We calculated the formation energy and shear modulus for 13 crystals of space group Pmm2 that contain arsenic using PET-OMAD-S in UPET, and the results are gathered in the table. The mean atomic mass is not a calculated result. It follows directly from the chemical formula.

\begin{tabular}{lrrr}
\hline
crystal & formation energy (eV/atom) & shear modulus (GPa) & mean atomic mass (u) \\
\hline
GaIn3Sb3As & -0.10 & 22.19 & 107 \\
AlIn3Sb3As & -0.11 & 22.96 & 101 \\
In8SbAs6P & -0.17 & 24.70 & 95 \\
Al2In2Sb3As & -0.13 & 23.74 & 90 \\
In4As3P & -0.20 & 26.59 & 89 \\
AlTlAsP & -0.12 & 28.05 & 84 \\
AlGa3Sb2As2 & -0.21 & 32.51 & 79 \\
Nb2AsP & -0.91 & 83.85 & 73 \\
Ga8SbAs6P & -0.29 & 37.55 & 73 \\
Ga4SbAs2N & -0.09 & 35.09 & 71 \\
Al2In2As3P & -0.32 & 29.59 & 67 \\
Al3InAs3P & -0.39 & 33.66 & 56 \\
Al8SbAs6P & -0.39 & 35.74 & 51 \\
\hline
\end{tabular}

Looking down the table, you will see that a lower shear modulus mostly comes with a higher mean atomic mass, although not in every case. Compare Nb2AsP with Al3InAs3P. The mean atomic mass is 73 u for Nb2AsP and 56 u for Al3InAs3P, so Nb2AsP has the higher mean atomic mass. Even so, its shear modulus is higher: 83.85 GPa against 33.66 GPa.

The shear modulus spans a range from 22.19 GPa for GaIn3Sb3As up to 83.85 GPa for Nb2AsP, which mark the lowest and highest values in the set. Averaged over the 7 crystals that contain indium, the shear modulus is 26.20 GPa, compared with 42.13 GPa for the rest.

These results do not show that every listed crystal can be made. Several may exist only on paper.